## Table: formation energy, density and mean nearest-neighbour distance of crystals that contain platinum

This entry records the formation energy, density and mean nearest-neighbour distance of 11 crystals that contain platinum. The values came from PBEsol calculations run in VASP. Unlike the other columns, the mean atomic mass followed directly from the formula.

| crystal | formation energy (eV/atom) | density (g/cm³) | mean atomic mass (u) | mean nearest-neighbour distance (Å) |
|---|---|---|---|---|
| Rb4TiPtBr12 (P-3m1) | -1.37 | 4.441 | 85.8 | 2.722 |
| Nb3Pt4 (I4/mmm) | -0.60 | 15.473 | 151.3 | 2.714 |
| Co2Ni5Pt (P4/mmm) | -0.01 | 11.392 | 75.8 | 2.461 |
| PtPb (NiAs type) | -0.21 | 15.222 | 201.1 | 2.786 |
| PtTe (NiAs type) | -0.21 | 12.532 | 161.3 | 2.786 |
| MnPtSb (half-Heusler) | -0.30 | 10.669 | 123.9 | 2.659 |
| LaCuPt4 (Cmmm) | -0.68 | 15.456 | 163.8 | 2.680 |
| Al2Ni5Pt (I4/mmm) | -0.50 | 9.697 | 67.8 | 2.534 |
| Pd2Pt3 (R-3m) | -0.03 | 17.924 | 159.6 | 2.750 |
| Pt3Si2 (Cmcm) | -0.70 | 14.363 | 128.3 | 2.480 |
| CoPd4PtSiGe2 (Pm) | -0.46 | 11.077 | 94.8 | 2.433 |

Crystals with a higher mean atomic mass mostly had a higher density as well. One case ran the other way: PtPb, with the higher mean atomic mass (201.1 u against 159.6 u for Pd2Pt3), had a density of 15.222 g/cm³, lower than the 17.924 g/cm³ of Pd2Pt3. Although the atoms of PtPb were heavier on average, it was the less dense of the two. Its volume per atom was 21.9 Å³, compared with 14.8 Å³ for Pd2Pt3, and density is mean atomic mass divided by volume per atom. That explained it fully. Pd2Pt3 came out with the highest density (17.924 g/cm³), while Rb4TiPtBr12 had the lowest density (4.441 g/cm³).